**Band gaps of crystals that contain sulfur**

We calculate the band gaps of 9 crystals that contain sulfur with revPBE, running Quantum ESPRESSO, and collect the results in this table. Before these calculations, we relax all crystal structures with r2SCAN. Unlike the other columns, the mean atomic mass follows from the formula rather than from the calculations.

| crystal | structure | band gap (eV) | mean atomic mass (u) |
|---|---|---|---|
| Na3SbS4 | I-43m | 2.086 | 40 |
| HfP2S6 | Fdd2 | 2.454 | 48 |
| WMoS4 | Cmmm | 0.000 | 68 |
| Pb6SeS5 | C2/m | 0.495 | 124 |
| MgZnCd2S4 | P3m1 | 1.655 | 55 |
| InS | CsCl type | 0.000 | 73 |
| Ge2TeS | P4/mmm | 0.000 | 76 |
| InS | wurtzite | 0.000 | 73 |
| TiP2S6 | Fdd2 | 1.431 | 34 |

The data show a tendency for the mean atomic mass to fall as the band gap rises, so crystals with a larger band gap mostly show a lower mean atomic mass. Compare Pb6SeS5 with WMoS4: Pb6SeS5 has a larger band gap (0.495 eV against 0.000 eV), and still its mean atomic mass is higher (124 u against 68 u).